# Calculated maximum atomic spin moment and maximum gap near the Fermi level for point defects in crystals that contain indium

Below are 11 point defects in crystals that contain indium. Their maximum atomic spin moment and maximum gap near the Fermi level come from PBE calculations carried out in VASP.

| crystal | crystal structure | defect | max. spin moment of an atom (μB) | max. gap near the Fermi level (eV) |
|---|---|---|---|---|
| GaInCu2O4 | P-3m1 | Pt-doped, cell of 32 atoms | 0.3 | 0.36 |
| Zn2In2CdO6 | R3m | Zn-on-In antisite (5-fold site), cell of 44 atoms | 0.4 | 0.37 |
| Ga3InN4 | P6_3mc | In vacancy, cell of 31 atoms | 0.5 | 0.39 |
| Al2GaInN4 | Cm | Ga vacancy (site 1 of 2), cell of 31 atoms | 0.5 | 0.65 |
| InGaZnO4 | R3m | Zn-on-In antisite, cell of 28 atoms | 0.1 | 1.19 |
| GaIn3Se2S2 | Pm | Cd-doped, cell of 32 atoms | 0.1 | 1.27 |
| Al3Ga2InN6 | Cm | Ga vacancy (site 1 of 2), cell of 35 atoms | 0.4 | 1.33 |
| Al2GaInO6 | R3 | 8.33% N | 0.5 | 1.51 |
| LiInSnO4 | Pmc2_1 | Li vacancy, cell of 27 atoms | 0.4 | 1.64 |
| AlGa2InO6 | Cm | Ga vacancy (site 2 of 2), cell of 29 atoms | 0.6 | 1.72 |
| AlInO3 | P6_3/mmc | Mg-doped, cell of 30 atoms | 0.1 | 2.12 |

The maximum gap near the Fermi level ranges from 0.36 eV for Pt-doped GaInCu2O4 to 2.12 eV for Mg-doped AlInO3. The maximum atomic spin moment does not follow the maximum gap near the Fermi level in any clear way here. Of the crystals listed, 5 contain aluminium. Their mean maximum gap near the Fermi level is 1.47 eV, compared with 0.87 eV for the others.